# The Young's modulus and formation energy of crystals of three elements

Here we compare 13 crystals of three elements by their Young's modulus and formation energy. The values are not measured but calculated, with MACE-MPA-0+D3(BJ) in MACE 0.3.16.

```
crystal                     Young's modulus (GPa)  formation energy (eV/atom)
LuGa3O6 (R3)                                189.3                      -2.501
Ga6AsP5 (Cm)                                106.4                      -0.399
Ga4AsP3 (Amm2)                              105.9                      -0.386
NbAsO4 (P-1)                                 93.2                      -2.139
PtSnS4 (P3m1)                                59.9                      -0.494
CsZnCl3 (cubic perovskite)                   52.1                      -1.671
Ga4Se3S (Cm)                                 51.5                      -0.629
Zn2CdTe3 (Cmc2_1)                            45.9                      -0.373
Bi3SbS6 (R-3m)                               42.3                      -0.452
SnSiO4 (C2)                                  38.7                      -2.219
YSiTe3 (P-31m)                               31.7                      -0.745
LiHO (P4/nmm)                                31.4                      -1.726
GaAgCl4 (C2/m)                               21.3                      -1.021
```

The formation energy and the Young's modulus of these crystals do not appear to be related in any clear way.